# Calculated values of maximum atomic spin moment and density of states near the Fermi level for crystals of two elements

The table below lists the maximum atomic spin moment and density of states near the Fermi level of 12 crystals of two elements, which I calculated with PW91 in FLEUR. Before these calculations, I relaxed all structures with PBE.

| crystal | structure | max. spin moment of an atom (μB) | DOS within 0.2 eV of the Fermi level (states/eV per atom) |
|---|---|---|---|
| InNi3 | Cu3Au type | 0.22 | 1.06 |
| NiPt | P4/mmm | 0.76 | 1.46 |
| NiPd | CsCl type | 0.82 | 1.41 |
| Co3Cu2 | P-3m1 | 1.73 | 1.32 |
| CoAg | WC type | 1.83 | 0.98 |
| In2Fe3 | R-3m | 2.20 | 0.93 |
| InFe3 | Cu3Au type | 2.45 | 0.51 |
| FeCo2 | P-3m1 | 2.48 | 0.98 |
| FeNi | R-3m | 2.56 | 0.91 |
| FePt2 | P-3m1 | 3.01 | 0.79 |
| FeAu3 | C2/m | 3.03 | 0.72 |
| MnNi | P4/mmm | 3.45 | 0.76 |

Looking at the densities of states near the Fermi level and maximum atomic spin moments together, a higher density of states near the Fermi level is mostly accompanied by a smaller maximum atomic spin moment. For FePt2 and InFe3, the trend is reversed: FePt2 has the higher density of states near the Fermi level of the two (0.79 states/eV per atom and 0.51 states/eV per atom), but the maximum atomic spin moment of FePt2 (3.01 μB) is larger than that of InFe3 (2.45 μB).

The comparison of NiPd with InNi3 gives another exception. The density of states near the Fermi level of NiPd, 1.41 states/eV per atom, is higher than the 1.06 states/eV per atom of InNi3, whereas the maximum atomic spin moment of NiPd, 0.82 μB, is larger than the 0.22 μB of InNi3. Of the crystals in the table, NiPt has the highest density of states near the Fermi level (1.46 states/eV per atom) and InFe3 the lowest (0.51 states/eV per atom).